## Densities of states near the Fermi level of crystals of space group I4/mmm that contain arsenic

Using LDA in FLEUR, we obtained the densities of states near the Fermi level of 12 crystals of space group I4/mmm that contain arsenic. The table shows them. Before these calculations, all structures had been relaxed with PBEsol. Mean atomic masses are taken from the formula alone.

| crystal | DOS within 0.2 eV of the Fermi level (states/eV per atom) | mean atomic mass (u) |
|---|---|---|
| EuRh2As2 | 0.903 | 101.52 |
| CaMo2As2 | 0.708 | 76.36 |
| SrCu2As2 | 0.394 | 72.91 |
| BaNi2As2 | 0.746 | 80.91 |
| CaFe2As2 | 0.478 | 60.32 |
| CaPd2As2 | 0.366 | 80.55 |
| LaFe2As2 | 0.735 | 80.09 |
| BaFe2As2 | 0.612 | 79.77 |
| SrPd2As2 | 0.383 | 90.06 |
| WAs2 | 0.647 | 111.23 |
| SrCo2As2 | 0.872 | 71.07 |
| CaNi2As2 | 0.487 | 61.46 |

EuRh2As2 has the highest density of states near the Fermi level, 0.903 states/eV per atom. CaPd2As2 has the lowest density of states near the Fermi level, 0.366 states/eV per atom. The mean atomic mass does not follow the density of states near the Fermi level in any clear way here.